Data for point defects in crystals that contain oxygen: maximum atomic spin moment and gap between filled and empty levels

I used the unnamed code with HISS to calculate the maximum atomic spin moment and gap between filled and empty levels of 15 point defects in crystals that contain oxygen. The table collects the results. Before the calculations, the crystal structures had been relaxed with r2SCAN.

| crystal | crystal structure | defect | max. spin moment of an atom (μB) | gap between filled and empty levels (eV) |
|---|---|---|---|---|
| Ag6TeO6 | R-3 | Ag vacancy, cell of 25 atoms | 0.13 | 0.000 |
| Ba3ZnN2O | P4/mmm | Ge-doped, cell of 28 atoms | 0.21 | 0.000 |
| Ba4Zr3O10 | I4/mmm | Cs-doped, cell of 34 atoms | 0.48 | 0.000 |
| Sr3V2O8 | R-3m | Na-doped, cell of 26 atoms | 0.33 | 0.056 |
| ScNbO4 | P2/c | Ge-doped, cell of 48 atoms | 0.42 | 0.665 |
| TiO2 | P4_2/mnm | Sr-doped, cell of 48 atoms | 0.81 | 0.669 |
| ZnMoO4 | – | Li-doped, sheet, cell of 36 atoms | 0.65 | 0.855 |
| TiAl2O5 | Cmcm | Zn-doped, cell of 48 atoms | 0.42 | 1.460 |
| Ba2LaRuO6 | P-1 | Ir-doped, cell of 40 atoms | 2.01 | 2.140 |
| Ni2SiO4 | spinel | F-doped, cell of 28 atoms | 1.78 | 2.585 |
| Ta2O5 | Cmmm | C-doped, cell of 28 atoms | 1.13 | 2.866 |
| CoMoTeO6 | – | Mo vacancy, sheet, cell of 35 atoms | 2.74 | 3.910 |
| GeO2 | Pbcn | V-doped, cell of 24 atoms | 0.85 | 4.029 |
| SrO2 | Cmcm | Y-doped, cell of 36 atoms | 0.51 | 4.054 |
| Ba2ZrO4 | I4/mmm | V-doped, cell of 35 atoms | 0.86 | 4.487 |

Where the maximum atomic spin moment is larger, the gap between filled and empty levels tends to be larger too. One deviation concerns Ir-doped Ba2LaRuO6 and Y-doped SrO2: with 2.01 μB against 0.51 μB, Ir-doped Ba2LaRuO6 has the larger maximum atomic spin moment, yet its gap between filled and empty levels, 2.140 eV, is smaller than the 4.054 eV of Y-doped SrO2. The maximum atomic spin moment ranges from 0.13 μB for the Ag vacancy in Ag6TeO6 to 2.74 μB for the Mo vacancy in CoMoTeO6.